Results for films with (110) faces: maximum atomic spin moment, work function, density of states near the Fermi level and surface energy

The table lists the maximum atomic spin moment, work function, density of states near the Fermi level and surface energy of 12 films with (110) faces, calculated with PBEsol in GPAW.

```
crystal        crystal structure   film  max. spin moment of an atom (μB)  work function (eV)  DOS within 0.2 eV of the Fermi level (states/eV per atom)  surface energy (J/m²)
MnTe(110)              rock salt  3.9 Å                              4.07                4.35                                                      0.486                   0.50
KMnFeAs2(110)               Cmme  9.7 Å                              2.70                3.67                                                      0.681                   1.07
MnPtAs(110)         half-Heusler  4.2 Å                              3.84                4.50                                                      0.693                   1.27
Ga3Co2Ir(110)             P4/mmm  6.2 Å                              0.36                4.98                                                      0.772                   1.66
Al2CoAg(110)              P4/mmm  4.0 Å                              0.51                4.59                                                      0.685                   1.69
FeNiPt2(110)                Pmmm  4.3 Å                              3.11                5.27                                                      1.191                   2.01
FeCoNiPt(110)               Pmm2  4.2 Å                              2.86                5.21                                                      1.032                   2.09
FeCoPd(110)                 I4mm  7.8 Å                              2.93                4.80                                                      1.091                   2.24
Fe2Ni3Pt(110)             P4/mmm  7.3 Å                              2.91                4.90                                                      1.114                   2.43
Co5Pd(110)                P4/mmm  3.6 Å                              1.90                4.85                                                      1.125                   2.56
FeCo2Pt3(110)             P4/mmm  5.6 Å                              3.11                5.18                                                      1.354                   2.57
FeNi(110)                 P4/mmm  6.9 Å                              2.85                4.66                                                      1.224                   2.68
```

In the table, KMnFeAs2(110) has the smallest work function, 3.67 eV, and FeNiPt2(110) the largest, 5.27 eV. The density of states near the Fermi level follows the work function in most cases: a larger work function, a higher density of states near the Fermi level. FeCoNiPt(110) and FeNi(110) do not follow this: FeCoNiPt(110) has the larger work function (5.21 eV against 4.66 eV), but its density of states near the Fermi level is lower (1.032 states/eV per atom against 1.224 states/eV per atom). The mean work function is 4.17 eV for the 3 crystals that contain manganese and 4.94 eV for all others.